# Substitution energy, distance to the site's neighbours, change in volume per atom and density of states near the Fermi level across point defects in crystals that contain platinum

Here are calculated substitution energy, distance to the site's neighbours, change in volume per atom and density of states near the Fermi level for 15 point defects in crystals that contain platinum. The calculations were done with PBEsol in the unnamed plane-wave code.

| crystal | crystal structure | defect | substitution energy (eV) | mean distance to neighbours (Å) | change in volume (%) | DOS within 0.4 eV of the Fermi level (states/eV per atom) |
|---|---|---|---|---|---|---|
| PdPtSi2 | P2_1/m | As-doped, −3% biaxial strain in the (010) plane, cell of 32 atoms | 1.03 | 2.64 | 0.8 | 0.2 |
| GaPt5P | P4/mmm | Cd-doped, cell of 28 atoms | 0.64 | 2.83 | 1.0 | 0.3 |
| Al4NiPtIrRu | Pmmm | Au-doped, cell of 32 atoms | 1.56 | 2.81 | 0.7 | 0.4 |
| VPt3 | Cu3Au type | Ni-doped, cell of 32 atoms | 0.27 | 2.69 | -0.9 | 1.0 |
| PdPt3Si3Ge | Pm | As-doped, cell of 32 atoms | 1.02 | 2.70 | 1.0 | 0.3 |
| YPt2Ge2 | Cmme | Zn-doped, cell of 30 atoms | 0.00 | 2.54 | -0.2 | 0.5 |
| Pt2Bi3Sb | R-3 | Al-doped, cell of 24 atoms | 0.61 | 2.68 | -0.9 | 0.4 |
| Al4NiPt3 | R3 | Zn-doped, cell of 32 atoms | 0.83 | 2.69 | 1.2 | 0.2 |
| Pt3Te4 | R-3m | S-doped, cell of 28 atoms | 0.30 | 2.48 | -1.1 | 0.3 |
| Zn3Pt3Ge2 | Pm | Al-doped, cell of 32 atoms | -0.88 | 2.58 | 0.3 | 0.3 |
| PtMo3 | Pm-3n | Au-doped, cell of 32 atoms | 1.01 | 2.79 | 0.3 | 1.0 |
| CoPtO2 | R-3m | Zn-doped, cell of 28 atoms | 0.17 | 2.00 | 1.5 | 0.6 |
| Pt2WMo | Pmm2 | Mn-doped, cell of 32 atoms | 0.35 | 2.76 | -0.4 | 0.7 |
| TiPt3 | Cu3Au type | Mn-doped, cell of 32 atoms | 0.61 | 2.72 | -0.7 | 0.6 |
| Pt2MoSi3 | Pmc2_1 | Al-doped, cell of 24 atoms | -0.19 | 2.62 | 0.4 | 0.2 |

Substitution energy ranges from -0.88 eV for Al-doped Zn3Pt3Ge2 up to 1.56 eV for Au-doped Al4NiPtIrRu. Sorting by substitution energy puts the crystals roughly, but not exactly, in order of rising distance to the site's neighbours. One case against the trend: for As-doped PdPtSi2 the substitution energy is 1.03 eV and the distance to the site's neighbours is 2.64 Å, for Mn-doped Pt2WMo the substitution energy is 0.35 eV and the distance to the site's neighbours is 2.76 Å. The higher substitution energy here comes with the smaller distance to the site's neighbours. A further case is As-doped PdPt3Si3Ge compared with Cd-doped GaPt5P. Its substitution energy is higher (1.02 eV versus 0.64 eV), and still the distance to the site's neighbours comes out smaller for As-doped PdPt3Si3Ge, at 2.70 Å against 2.83 Å for Cd-doped GaPt5P. Averaged over the 3 crystals that contain germanium, the substitution energy is 0.05 eV, against 0.60 eV for the rest.